The table lists the elastic constant C11, bulk modulus and elastic constant C44 of 12 crystals that contain mercury. All values were calculated with PET-OMat-S in UPET.

| crystal | C11 (GPa) | bulk modulus (GPa) | C44 (GPa) |
|---|---|---|---|
| Zn2CdHgO4 (P3m1) | 123.12 | 98.0 | 19.4 |
| Ba2Ca2HgPd3O8 (P4/mmm) | 201.60 | 85.3 | 9.1 |
| HgPSe2 (R-3m) | 96.18 | 58.1 | 8.9 |
| CuHgSeS (P3m1) | 71.92 | 56.4 | 10.1 |
| Mg4ZnHgAs4 (P3m1) | 90.19 | 53.7 | 17.1 |
| MgCd2HgS4 (I-42m) | 65.91 | 52.7 | 25.8 |
| Cd5Hg3SeS7 (R3m) | 78.25 | 50.2 | 14.8 |
| Mg5Hg2TeS6 (R3m) | 77.33 | 49.1 | 14.7 |
| HgPb4Se5 (I4/mmm) | 68.89 | 45.3 | 12.7 |
| HgZnTe2 (P-4m2) | 63.69 | 37.0 | 24.5 |
| CdHg6Te4Se3 (R3m) | 58.31 | 35.6 | 12.2 |
| CaHg (CsCl type) | 51.72 | 34.2 | 23.2 |

In most cases, a higher bulk modulus goes with a higher elastic constant C11. Compare CuHgSeS with Cd5Hg3SeS7. The bulk modulus of CuHgSeS is higher, at 56.4 GPa against 50.2 GPa. But its elastic constant C11 is lower, at 71.92 GPa against 78.25 GPa. MgCd2HgS4 and Mg5Hg2TeS6 also break the trend. MgCd2HgS4 has the higher bulk modulus (52.7 GPa vs. 49.1 GPa), yet its elastic constant C11 is lower than that of Mg5Hg2TeS6 (65.91 GPa vs. 77.33 GPa).